# Computed values for films that contain selenium: minimum direct gap and ionisation energy

For 6 films that contain selenium, we collect here the minimum direct gap and ionisation energy as calculated with PBEsol using PySCF. We used crystal structures relaxed earlier with r2SCAN.

```
crystal            crystal structure    film  minimum direct gap (eV)  ionisation energy (eV)
InAgSe2(11-20)                  R-3m   3.9 Å                    2.398                   5.936
Cd3Se2S(010)                  Cmc2_1  11.0 Å                    1.234                   5.732
SnPb4Se3S2(11-20)               R-3m   8.5 Å                    0.939                   4.413
Cd2SeS(10-10)                 P6_3mc  11.0 Å                    0.892                   5.609
In2AgAsSe2(100)                I-4m2   4.3 Å                    0.284                   4.647
SnSe(001)                  rock salt   9.0 Å                    0.247                   4.119
```

The ionisation energy and the minimum direct gap tend to rise together, with a higher ionisation energy generally accompanied by a larger minimum direct gap. Cd2SeS(10-10) does not fit this tendency: its ionisation energy is higher than that of SnPb4Se3S2(11-20) (5.609 eV against 4.413 eV), yet its minimum direct gap is smaller (0.892 eV against 0.939 eV). At one end of the range sits InAgSe2(11-20), with a minimum direct gap of 2.398 eV. At the other end is SnSe(001), with 0.247 eV.